The table lists the density and volume per atom of 7 crystals of space group P3m1 that contain arsenic. All values were calculated with PBEsol+D3(BJ) in GPAW.

\begin{tabular}{lrr}
\hline
crystal & density (g/cm³) & volume per atom (Å³) \\
\hline
B3AsP2 & 3.91 & 11.98 \\
Al3AsP2 & 2.90 & 20.80 \\
Ga3AsP2 & 4.59 & 20.85 \\
Al2GaAs3 & 4.31 & 22.37 \\
GaInAs2 & 5.60 & 24.78 \\
In3AsP2 & 5.24 & 25.43 \\
Al3Bi2As & 5.71 & 27.82 \\
\hline
\end{tabular}

As a rule, a larger volume per atom comes with a higher density here, with some exceptions. The tendency does not hold for Al3AsP2 and B3AsP2. With 20.80 Å³, Al3AsP2 has a larger volume per atom than B3AsP2 (11.98 Å³), while its density, 2.90 g/cm³, is lower than that of B3AsP2 (3.91 g/cm³).

A quick rule: density equals the mean atomic mass divided by the volume per atom. Multiply by 1.6605 to go from u per Å³ to g/cm³. The range of volume per atom runs from 11.98 Å³ for B3AsP2 up to 27.82 Å³ for Al3Bi2As. The volume per atom of Al3AsP2 (20.80 Å³) is close to that of Ga3AsP2 (20.85 Å³). Their density, however, differs clearly, at 2.90 g/cm³ against 4.59 g/cm³.